Listed here are 8 crystals that contain selenium together with their linear thermal expansion coefficient at 300 K, shear modulus and minimum optical phonon frequency, each value having been calculated at the PET-OMAD-S level in UPET.

| crystal | structure | linear thermal expansion at 300 K (×10⁻⁶/K) | shear modulus (GPa) | min. optical phonon at Γ (cm⁻¹) |
|---|---|---|---|---|
| Zn2CdTeSe2 | P3m1 | 6.81 | 20.5 | 33 |
| MgCdSe2 | R3m | 4.80 | 13.2 | 38 |
| CsBiSe2 | R-3m | 24.31 | 15.7 | 40 |
| YTaSe4 | P2/c | 9.54 | 23.0 | 49 |
| Zn4Se3S | P-4m2 | 7.26 | 29.7 | 60 |
| BeCdTeSe | Pmm2 | 7.95 | 24.0 | 64 |
| LiBiSe2 | R-3m | 24.63 | 22.1 | 72 |
| Be2TeSe | I-42d | 7.53 | 43.3 | 104 |

As a rule, those crystals whose minimum optical phonon frequency is higher also have a shear modulus that is higher. Not every crystal fits. LiBiSe2 has a higher minimum optical phonon frequency than Zn4Se3S (72 cm⁻¹ against 60 cm⁻¹), but a lower shear modulus (22.1 GPa against 29.7 GPa). The shear modulus is highest for Be2TeSe, with 43.3 GPa, and lowest for MgCdSe2, with 13.2 GPa. For the 3 crystals that contain tellurium, the shear modulus averages 29.3 GPa. The other crystals have a mean value of 20.7 GPa.